### Crystals of two elements: calculated density, volume per atom and formation energy

Calculations with MACE-MPA-0 in MACE provided the density, volume per atom and formation energy of 12 crystals of two elements, which are listed in the table below. The mean atomic mass in the table is not a calculated result but follows directly from the chemical formula.

| crystal | mean atomic mass (u) | density (g/cm³) | volume per atom (Å³) | formation energy (eV/atom) |
|---|---|---|---|---|
| Ni5Cu3 (I4/mmm) | 60.5 | 8.896 | 11.30 | 0.0433 |
| MgO (R3m) | 20.2 | 2.756 | 12.14 | -2.7563 |
| Ni2Mo (Immm) | 71.1 | 9.513 | 12.41 | -0.0770 |
| Al3Ni (R-3m) | 34.9 | 4.008 | 14.46 | -0.2225 |
| Zr2N (rutile) | 65.5 | 6.691 | 16.25 | -1.2592 |
| TiAl (R-3m) | 37.4 | 3.735 | 16.64 | -0.2212 |
| Mg2Cu (P6_222) | 37.4 | 3.398 | 18.27 | -0.1078 |
| CrGa4 (Im-3m) | 66.2 | 5.988 | 18.35 | -0.0910 |
| Hg2O (Pn-3m) | 139.1 | 9.324 | 24.77 | 0.1099 |
| Ca2Ge (P6_3/mmc) | 50.9 | 3.149 | 26.85 | -0.5756 |
| AgTe (Pnma) | 117.7 | 7.085 | 27.59 | -0.0707 |
| CaBi2 (Cmcm) | 152.7 | 7.935 | 31.95 | -0.5567 |

In general, a higher formation energy goes with a higher density, although the trend is not strict. The trend does not hold for Mg2Cu and Zr2N. Although the formation energy of Mg2Cu is higher, at -0.1078 eV/atom compared with -1.2592 eV/atom, its density is lower: 3.398 g/cm³ against 6.691 g/cm³. The highest formation energy in the table belongs to Hg2O (0.1099 eV/atom), the lowest to MgO (-2.7563 eV/atom).